Single layers compared by minimum direct gap and electron affinity

Below are 9 single layers with their minimum direct gap and electron affinity, all calculated with HSE06@PBE using GPAW. All crystal structures had first been relaxed with PBEsol.

| crystal | minimum direct gap (eV) | electron affinity (eV) |
|---|---|---|
| As4Se5S | 1.536 | 4.25 |
| W3MoSe8 | 2.067 | 3.20 |
| NbHgSeS2 | 2.328 | 4.24 |
| CaAl2S4 | 2.861 | 3.17 |
| Na2SnH6Se6 | 2.909 | 3.19 |
| GaIn2S3 | 2.960 | 3.85 |
| GaN | 3.841 | 2.63 |
| HfSnO3 | 5.000 | 1.53 |
| HfO2 | 7.069 | 2.29 |

The minimum direct gap ranges from 1.536 eV for As4Se5S to 7.069 eV for HfO2. Where the minimum direct gap is larger, the electron affinity tends to be smaller. An exception: GaIn2S3 has a larger minimum direct gap than CaAl2S4 (2.960 eV against 2.861 eV), and still its electron affinity of 3.85 eV is larger than that of CaAl2S4, 3.17 eV. For the 4 crystals that contain selenium, the mean minimum direct gap is 2.210 eV. For the rest it is 4.346 eV.